**Minimum direct gap and ionisation energy of films with (11-20) faces: calculated values**

The following table covers 8 films with (11-20) faces. The minimum direct gap and ionisation energy given there were calculated in the unnamed plane-wave code with PBEsol.

```
crystal          crystal structure             film  minimum direct gap (eV)  ionisation energy (eV)
Al2TeC(11-20)                  R3m            9.0 Å                    0.586                   4.454
Si2GeSn(11-20)                 R3m  6.1 Å, H-capped                    1.335                   4.724
ZnTe(11-20)                 P6_422            5.0 Å                    1.023                   4.837
Hf2CN4(11-20)                P-3m1            8.8 Å                    2.054                   4.988
AlBN2(11-20)                   R3m            8.5 Å                    2.580                   5.059
Zn5Te4Se(11-20)                R3m            6.4 Å                    1.810                   5.291
AlInP2(11-20)                 P3m1           10.0 Å                    1.760                   5.469
Al2O3(11-20)                   R-3            9.6 Å                    3.713                   7.344
```

In the table, Al2O3(11-20) has the highest ionisation energy and Al2TeC(11-20) the lowest ionisation energy, with values of 7.344 eV and 4.454 eV respectively. The minimum direct gap and the ionisation energy tend to rise together: crystals with a larger minimum direct gap mostly show a higher ionisation energy. For Hf2CN4(11-20) and AlInP2(11-20) the tendency is reversed. The minimum direct gap is 2.054 eV for Hf2CN4(11-20) and 1.760 eV for AlInP2(11-20), while the ionisation energy is 4.988 eV and 5.469 eV, so that the ionisation energy of Hf2CN4(11-20) is lower despite its larger minimum direct gap.